### Density of states near the Fermi level and degree of spin polarisation near the Fermi level of crystals that contain oxygen

For 9 crystals that contain oxygen, the density of states near the Fermi level and degree of spin polarisation near the Fermi level shown below come from calculations with PBE, run in FLEUR MaX-R8.1. These values rest on structures that had already been relaxed with a different method, PBEsol. Of all the numbers in the table, only the mean atomic mass is fixed by the formula instead of calculated.

| crystal | structure | DOS within 0.2 eV of the Fermi level (states/eV per atom) | degree of spin polarisation (%) | mean atomic mass (u) |
|---|---|---|---|---|
| ZnNi4O5 | Immm | 0.434 | 5 | 38.01 |
| Sr2MnFeO6 | P4/mmm | 0.206 | 19 | 38.20 |
| TiCrO3 | R-3 | 0.315 | 31 | 29.57 |
| Ba2NbVO6 | P4/mmm | 0.291 | 45 | 51.45 |
| BaHfFe2O6 | P4/mmm | 0.524 | 52 | 52.35 |
| FePbO2 | P4/mmm | 0.547 | 66 | 73.76 |
| KSmO2 | P6_3/mmc | 1.297 | 95 | 55.36 |
| CoNiO2 | R-3m | 0.589 | 100 | 37.41 |
| CaLa2CrO6 | R-3 | 0.575 | 100 | 46.59 |

As a rule, degree of spin polarisation near the Fermi level and density of states near the Fermi level rise together in this table. Not every pair fits. With a degree of spin polarisation near the Fermi level of 45 %, Ba2NbVO6 is ahead of ZnNi4O5 at 5 %, but its density of states near the Fermi level of 0.291 states/eV per atom is lower than the 0.434 states/eV per atom of ZnNi4O5.

A word of caution: calculations like these do not show that each crystal can be made, and some have never existed outside of paper.